I used GPAW with PBEsol+D3 to calculate the band gaps of 14 crystals that contain antimony. The table collects the results. I had relaxed the crystal structures with PBE+D3(BJ) before these calculations. The column with the mean atomic mass is taken from the formula, not from the calculations.

| crystal | structure | band gap (eV) | mean atomic mass (u) |
|---|---|---|---|
| Sb3As5O12 | P1 | 3.14 | 47 |
| SbI3F8 | P-1 | 1.49 | 55 |
| SbI3ClF7 | P1 | 1.54 | 56 |
| SbI3Cl3F5 | P1 | 1.39 | 59 |
| SbI3Cl8 | P-1 | 0.90 | 66 |
| Sb8Se5S7 | Pm | 0.81 | 80 |
| Ga2SbAs | P4mm | 0.00 | 84 |
| Sb2SeSI2 | Pmn2_1 | 1.33 | 101 |
| Sb8Se3S | P3m1 | 0.00 | 104 |
| Sb2Te3 | R-3m | 0.00 | 125 |
| Bi4Sb4Te5Se7 | P2/m | 0.00 | 126 |
| In2BiSb | P4mm | 0.00 | 140 |
| InBi2SbTe6 | Cm | 0.00 | 142 |
| Bi3SbTe6 | Cm | 0.16 | 151 |

- The 4 crystals that contain tellurium have a mean band gap of 0.04 eV, the others one of 1.06 eV.
- I find that a larger band gap usually goes with a lower mean atomic mass here.
- The tendency does not hold for Bi3SbTe6 and Ga2SbAs. The band gap of Bi3SbTe6 is larger (0.16 eV against 0.00 eV), but its mean atomic mass (151 u) is higher than that of Ga2SbAs (84 u).